Volume per atom and bulk modulus of crystals of space group Pm-3m

Below you'll find volume per atom and bulk modulus of 9 crystals of space group Pm-3m, as calculated with PET-OMat-S in UPET.

```
crystal    volume per atom (Å³)  bulk modulus (GPa)
La3InB                     30.3                42.9
Sn                         29.4                47.1
ZnIn3Se3S                  23.6                50.0
Se                         22.8                56.3
Ho3YN4                     14.6               157.3
TaNb3C4                    11.4               291.4
ZnCr3N                     11.3               152.7
EuB6                       10.3               146.7
MgZn3O4                    10.1               157.3
```

Of all entries, La3InB shows the largest volume per atom, 30.3 Å³, and MgZn3O4 the smallest, 10.1 Å³. Crystals with a larger volume per atom mostly have a lower bulk modulus, though not in every case. Against the tendency, Ho3YN4 and EuB6 stand the other way round in bulk modulus: Ho3YN4 has the larger volume per atom (14.6 Å³ vs. 10.3 Å³), but a bulk modulus of 157.3 GPa, which is higher than 146.7 GPa. With volume per atom values of 11.4 Å³ and 11.3 Å³, TaNb3C4 and ZnCr3N are nearly matched, whereas their bulk modulus comes out at 291.4 GPa and 152.7 GPa.